Point defects in crystals that contain sulfur: gap between filled and empty levels and maximum atomic spin moment

For 9 point defects in crystals that contain sulfur, the gap between filled and empty levels and maximum atomic spin moment were computed at the r2SCANh level with VASP. The table gives the results. All crystals entered the calculations in structures previously relaxed with PBEsol.

\begin{tabular}{lrrrr}
\hline
crystal & crystal structure & defect & gap between filled and empty levels (eV) & max. spin moment of an atom (μB) \\
\hline
MgCdSeS & R3m & H interstitial, cell of 29 atoms & 0.36 & 0.095 \\
MgCdS2 & P3m1 & Ag-doped, cell of 36 atoms & 0.37 & 0.192 \\
BaPbS2 & R-3m & As-doped, cell of 28 atoms & 0.60 & 0.251 \\
CdS & wurtzite & Au-doped, cell of 36 atoms & 0.41 & 0.264 \\
Be3CdSe3S & R3m & Sb-doped, cell of 32 atoms & 0.94 & 0.271 \\
NaS & Cmcm & 25\% Ca, +1.5\% biaxial strain in the (11-20) plane & 0.99 & 0.300 \\
ScInCS & P3m1 & C vacancy, cell of 35 atoms & 0.72 & 0.594 \\
MnSO4 & Cmcm & 12.5\% N & 0.00 & 4.271 \\
Mn2SiS4 & Pnma & Sb-doped, cell of 28 atoms & 0.00 & 4.501 \\
\hline
\end{tabular}

We find no clear link between the maximum atomic spin moment and the gap between filled and empty levels for this set of crystals. Crystals that contain cadmium (4 in the table) reach a mean maximum atomic spin moment of 0.206 μB, compared with 1.983 μB for the rest.